Crystals that contain lead compared by Young's modulus and formation energy

The values of Young's modulus and formation energy in this table are calculated, not measured. They come from PET-OMAD-S runs in UPET for 13 crystals that contain lead. The column of mean atomic mass comes from the formula, not from the calculations.

\begin{tabular}{lrrr}
\hline
crystal & Young's modulus (GPa) & formation energy (eV/atom) & mean atomic mass (u) \\
\hline
Si3PbC4 (P-43m) & 249.49 & 0.3265 & 42 \\
Ru4Si3Pb (R3) & 199.71 & -0.2648 & 87 \\
Cd3PbS4 (Pm-3m) & 81.18 & -0.4981 & 84 \\
GePb5C4 (P3m1) & 66.79 & 1.3077 & 116 \\
SnPb6S7 (R-3) & 65.81 & -0.5377 & 113 \\
ScPb3Se4 (Pm-3m) & 58.02 & -0.7018 & 123 \\
Sn3PbSe4 (Pm-3m) & 56.97 & -0.4632 & 110 \\
Pb4Te2SeS (P4/mmm) & 56.71 & -0.4004 & 149 \\
YPb3S4 (Pm-3m) & 56.34 & -0.8835 & 105 \\
SiSn2Pb (P3m1) & 43.86 & 0.2048 & 118 \\
LaPd2Pb (P4/mmm) & 40.40 & -0.5831 & 140 \\
PtPb4 (Ccce) & 22.20 & -0.1082 & 205 \\
Hg3PbSe4 (P-43m) & 15.14 & -0.2029 & 141 \\
\hline
\end{tabular}

The formation energy and the Young's modulus show no clear relation in this table.